FLEUR calculations with PBE supplied the surface energy and density of states near the Fermi level of the 13 films that contain silver tabulated below.

```
crystal	crystal structure	film	surface energy (J/m²)	DOS within 0.2 eV of the Fermi level (states/eV per atom)
Ti3Ag(111)	Cu3Au type	4.7 Å	1.64	1.63
Zr2Ag(001)	I4/mmm	12.1 Å	2.32	1.42
ScAg(110)	CsCl type	4.9 Å	1.11	1.27
AlAg(11-20)	R-3m	4.4 Å	0.96	0.71
LiMg2Ag(110)	Heusler	4.7 Å	0.74	0.58
AgTe2Se(100)	I4/mmm	11.7 Å	0.26	0.54
AgAu(11-20)	WC type	5.8 Å	0.87	0.37
Ag3Pd(100)	Pnnm	7.5 Å	0.91	0.35
LiAg(110)	CsCl type	13.5 Å	0.60	0.32
Ag3Sn(100)	Pmmn	7.3 Å	0.59	0.32
Ag2Au(0001)	CdI2 type	21.7 Å	0.82	0.30
LiAg2(0001)	P-3m1	13.6 Å	0.57	0.30
Li2Ag5(100)	C2/m	14.6 Å	0.73	0.28
```

Crystals with a higher surface energy tend to have a higher density of states near the Fermi level as well. Against the trend, Ag2Au(0001) combines a higher surface energy than AgTe2Se(100) (0.82 J/m² versus 0.26 J/m²) with a lower density of states near the Fermi level (0.30 states/eV per atom versus 0.54 states/eV per atom). Another exception is formed by Ag3Pd(100) and LiMg2Ag(110), since Ag3Pd(100) combines the higher surface energy (0.91 J/m², versus 0.74 J/m² for LiMg2Ag(110)) with a density of states near the Fermi level that is lower (0.35 states/eV per atom, versus 0.58 states/eV per atom). Of the crystals listed, Ti3Ag(111) has the highest density of states near the Fermi level, 1.63 states/eV per atom, and Li2Ag5(100) the lowest, 0.28 states/eV per atom.